### Crystals of space group Pmn2_1: formation energy, mean nearest-neighbour distance and density

We ran MACE-MPA-0+D3(BJ) calculations in MACE on 7 crystals of space group Pmn2_1, and the table shows the resulting formation energy, mean nearest-neighbour distance and density.

| crystal | formation energy (eV/atom) | mean nearest-neighbour distance (Å) | density (g/cm³) |
|---|---|---|---|
| AlHO2 | -2.516 | 1.3608 | 3.510 |
| GaAlN2 | -1.091 | 1.9092 | 4.734 |
| Mo2SeS3 | -0.915 | 2.4269 | 5.554 |
| Bi2S2ICl | -0.744 | 2.7780 | 6.256 |
| GaAlP2 | -0.486 | 2.3592 | 3.239 |
| GaAlAs2 | -0.374 | 2.4527 | 4.486 |
| GaAlSb2 | -0.102 | 2.6498 | 4.904 |

Crystals with a larger mean nearest-neighbour distance mostly have a higher density as well, although the trend is not strict. GaAlP2 and AlHO2 break the pattern: GaAlP2 has the larger mean nearest-neighbour distance of the two (2.3592 Å versus 1.3608 Å), and still its density (3.239 g/cm³) is lower than that of AlHO2 (3.510 g/cm³). The highest density in the table belongs to Bi2S2ICl (6.256 g/cm³), and the lowest to GaAlP2 (3.239 g/cm³).